# Computed lattice parameter c and formation energy for a set of crystals of space group P-31m

This section reports the lattice parameter c and formation energy of 7 crystals of space group P-31m. The values were calculated with VASP 6.6.1, using TM. No calculation is involved in the mean atomic mass, which is determined by the formula.

```
crystal   mean atomic mass (u)   c (Å)  formation energy (eV/atom)
SrNi2O6                   33.4  5.5260                       −1.11
SrPt2O6                   63.8  5.3039                       −1.06
SrPd2O6                   44.1  5.4028                       −0.90
CaZnTe2                   90.2  7.0075                       −0.80
SrAs2S6                   47.8  6.5699                       −0.42
SrBi2S6                   77.5  6.5012                       −0.39
CaZn5Te6                  94.4  6.7312                       −0.35
```

The lowest formation energy was calculated for SrNi2O6, −1.11 eV/atom, whereas CaZn5Te6 reaches the highest formation energy in the set, −0.35 eV/atom. In general, the formation energy is higher where the mean atomic mass is higher. This does not hold for SrPt2O6 compared with SrPd2O6. With a higher mean atomic mass, 63.8 u versus 44.1 u, SrPt2O6 nonetheless has a lower formation energy, −1.06 eV/atom versus −0.90 eV/atom. In SrNi2O6 −1.11 eV/atom, SrPd2O6 −0.90 eV/atom, SrPt2O6 −1.06 eV/atom, where one element is exchanged for successive members of the same group, the formation energy follows no consistent direction.